## Electron affinity, ionisation energy and minimum direct gap for films that contain zinc

For 12 films that contain zinc, I calculated the electron affinity, ionisation energy and minimum direct gap with PBEsol+D3(BJ), using SIESTA 5.4.2. The values are collected below. These values refer to structures relaxed beforehand with PBEsol.

| crystal | crystal structure | film | electron affinity (eV) | ionisation energy (eV) | minimum direct gap (eV) |
|---|---|---|---|---|---|
| Zn4HgS5(11-20) | R3m | 5.8 Å | 3.67 | 5.968 | 2.30 |
| Zn3Hg3Se4S2(100) | – | 11 Å, S at the surface | 4.36 | 5.529 | 1.17 |
| ZnSiCS(11-20) | R3m | 6.6 Å | 3.80 | 4.883 | 1.34 |
| ZnCd3Se4(010) | Cm | 8.4 Å | 3.97 | 5.829 | 1.85 |
| ZnSnO3(0001) | R-3 | 9.4 Å | 4.62 | 6.850 | 2.23 |
| Zn3Hg3Te2Se4(100) | – | 11 Å, Te at the surface | 4.13 | 4.794 | 0.67 |
| Mg3ZnO4(010) | C2/m | 7.5 Å | 2.91 | 4.333 | 1.42 |
| ZnCdTe2(11-20) | R3m | 8.8 Å | 3.46 | 5.308 | 1.84 |
| InGaZnO4(11-20) | R3m | 8.3 Å | 4.64 | 6.130 | 1.61 |
| MgZnCd3Te5(11-20) | R3m | 4.5 Å | 2.97 | 5.465 | 2.49 |
| ZnHgSe2(100) | – | 11 Å, Se at the surface | 4.32 | 5.409 | 1.09 |
| K4ZnAs2(11-20) | R-3m | 14.2 Å | 1.88 | 2.322 | 0.45 |

Crystals with a larger minimum direct gap tend to have a higher ionisation energy as well, although the trend is not strict. One departure from the trend: MgZnCd3Te5(11-20) has a larger minimum direct gap than InGaZnO4(11-20) (2.49 eV versus 1.61 eV), while its ionisation energy is lower (5.465 eV versus 6.130 eV). A comparison of Mg3ZnO4(010) with ZnHgSe2(100) also runs against the trend. With 1.42 eV against 1.09 eV, Mg3ZnO4(010) has the larger minimum direct gap, but its ionisation energy of 4.333 eV is lower than that of ZnHgSe2(100), which is 5.409 eV. The largest minimum direct gap in the table belongs to MgZnCd3Te5(11-20) (2.49 eV), and the smallest to K4ZnAs2(11-20) (0.45 eV). Of the crystals listed, 3 contain cadmium. Their mean minimum direct gap is 2.06 eV, while the others have a mean of 1.36 eV.